**Crystals that contain titanium: calculated band gap and refractive index**

This memo covers 8 crystals that contain titanium. Their band gap and refractive index come from PBE calculations run in VASP 6.6.1 and are given in the table that follows. The mean atomic mass in the table is not a calculated result. It follows directly from the formula.

\begin{tabular}{lrrrr}
\hline
crystal & structure & band gap (eV) & long-wavelength refractive index & mean atomic mass (u) \\
\hline
HfTiO4 & I4\_1md & 2.3 & 2.474 & 48.39 \\
Sr3HfTi2O9 & P-3m1 & 2.2 & 2.350 & 45.41 \\
Zr2TiSnO8 & I-4m2 & 3.3 & 2.248 & 39.75 \\
HfTi3O8 & I-42m & 2.5 & 2.638 & 37.51 \\
BaCaTi2O6 & Pmm2 & 2.1 & 2.293 & 36.91 \\
SrCaTi2O6 & I4mm & 2.0 & 2.359 & 31.94 \\
Ti3SiO8 & C2/m & 1.5 & 2.633 & 24.97 \\
TiSiO4 & P-42\_1m & 1.6 & 2.427 & 23.32 \\
\hline
\end{tabular}

- The table shows a positive tendency between mean atomic mass and band gap. A higher mean atomic mass mostly comes with a larger band gap.
- A counterexample: HfTiO4 (mean atomic mass 48.39 u, band gap 2.3 eV) and Zr2TiSnO8 (mean atomic mass 39.75 u, band gap 3.3 eV). The mean atomic mass of HfTiO4 is higher, yet its band gap is smaller.
- Sr3HfTi2O9 and HfTi3O8 form a further exception. Sr3HfTi2O9 has 45.41 u for its mean atomic mass and HfTi3O8 has 37.51 u, so the mean atomic mass of Sr3HfTi2O9 is higher. Even so, Sr3HfTi2O9 has a band gap of 2.2 eV, which is smaller than the 2.5 eV of HfTi3O8.
- The largest band gap in the table belongs to Zr2TiSnO8, and the smallest band gap belongs to Ti3SiO8.

Whether all of these crystals can be made is not something these calculations show, and a few exist only on paper.